Computed density of states near the Fermi level and Poisson's ratio of crystals of space group P6_3/mmc

This table collects calculated density of states near the Fermi level and Poisson's ratio for 6 crystals of space group P6_3/mmc. The method throughout is rev-vdW-DF2, and the program is VASP.

| crystal | DOS within 0.2 eV of the Fermi level (states/eV per atom) | Poisson's ratio |
|---|---|---|
| HfTe2 | 0.295 | 0.2901 |
| TiS2 | 0.376 | 0.3191 |
| TiSe2 | 0.408 | 0.3211 |
| TiTe2 | 0.509 | 0.3181 |
| RuS2 | 0.947 | 0.3229 |
| RuSe2 | 1.004 | 0.3444 |

As a rule, crystals with a higher density of states near the Fermi level also have a higher Poisson's ratio, though the tendency is not strict. Compare TiTe2 with TiS2: the density of states near the Fermi level of TiTe2 is higher (0.509 states/eV per atom against 0.376 states/eV per atom), while its Poisson's ratio is lower (0.3181 against 0.3191). This runs against the tendency. For the 3 crystals that contain titanium, the mean density of states near the Fermi level comes to 0.431 states/eV per atom. The remaining crystals give a mean of 0.749 states/eV per atom. The values TiS2 0.376 states/eV per atom, TiSe2 0.408 states/eV per atom, TiTe2 0.509 states/eV per atom show the density of states near the Fermi level increasing steadily as one element is replaced by the next heavier member of its group.